### Computed minimum optical phonon frequency, volume per atom and maximum zone-centre phonon frequency without LO shift for crystals that contain lead

Listed below are the minimum optical phonon frequency, volume per atom and maximum zone-centre phonon frequency without LO shift of 15 crystals that contain lead, as calculated in the unnamed code with r2SCAN+rVV10.

| crystal | structure | min. optical phonon at Γ (cm⁻¹) | volume per atom (Å³) | max. phonon at Γ, no LO shift (cm⁻¹) |
|---|---|---|---|---|
| HfAl2PbO6 | P4/mmm | −215.97 | 10.1 | 867.5 |
| ZrTiPb2O6 | P4mm | −30.46 | 13.6 | 806.0 |
| TaInPb2O6 | P4/mmm | −166.98 | 13.7 | 782.9 |
| CoPbH3 | Cmcm | −45.61 | 11.1 | 2335.6 |
| ZnPbS2 | P6_3mc | 23.86 | 23.7 | 353.8 |
| CdPbI4 | P3m1 | 15.62 | 38.8 | 139.3 |
| Ti2CdPb | Pmmm | 72.02 | 19.2 | 231.3 |
| TaAlPb2O6 | Fm-3m | 32.33 | 12.0 | 842.6 |
| MgPbO3 | R3c | 134.06 | 11.9 | 592.0 |
| Ba2TiPbO6 | Fm-3m | 74.44 | 14.0 | 746.2 |
| HfTiPb2O6 | P4mm | 40.49 | 13.4 | 789.2 |
| CdPbTe2 | R-3m | 48.68 | 30.8 | 117.4 |
| PbSbS2Br | C2/m | 15.76 | 28.2 | 297.4 |
| ZnPbTe2 | P6_3mc | 19.24 | 32.6 | 188.7 |
| Lu2Pb2O7 | C2/m | −137.67 | 16.4 | 812.9 |

The largest volume per atom in the table belongs to CdPbI4, at 38.8 Å³, while the smallest is that of HfAl2PbO6, at 10.1 Å³. As a general tendency, rather than a rule, the crystals with a higher maximum zone-centre phonon frequency without LO shift are those with a smaller volume per atom. Compared with MgPbO3, Lu2Pb2O7 has the higher maximum zone-centre phonon frequency without LO shift (812.9 cm⁻¹ against 592.0 cm⁻¹) and nevertheless the larger volume per atom (16.4 Å³ against 11.9 Å³), contrary to the tendency. Averaged over the 8 crystals that contain oxygen, the volume per atom is 13.1 Å³. For the others, the mean is 26.3 Å³.

The table lists the computed phonon frequencies. A negative value corresponds to an imaginary frequency, and from this it follows that the structure is not stable in this arrangement.